Table of band gaps: crystals of space group I-4

Below are 11 crystals of space group I-4. Their band gaps come from HSE06@PBE calculations run in GPAW. Before these calculations, the structures had been relaxed with PBEsol. The mean atomic mass is read off the formula, so it does not depend on the calculations.

```
crystal     band gap (eV)  mean atomic mass (u)
MgCdSn2As4           0.69                    84
RbLaAu4O8            3.15                    81
BaW2PbO8             5.01                    70
Ga5SbP4              1.99                    59
BiAsO4               4.57                    58
LiLaW2O8             5.93                    53
Al5SbP4              2.05                    38
ZrSi2GeO8            4.15                    29
GaNO4                6.34                    25
AlNO4                8.02                    17
BNO4                 9.16                    15
```

The band gap ranges from 0.69 eV for MgCdSn2As4 up to 9.16 eV for BNO4. Crystals with a higher mean atomic mass mostly have a smaller band gap, though not in every case. One case against the tendency: BaW2PbO8 has a mean atomic mass of 70 u and Al5SbP4 one of 38 u, but the band gap of BaW2PbO8 (5.01 eV) is larger than that of Al5SbP4 (2.05 eV).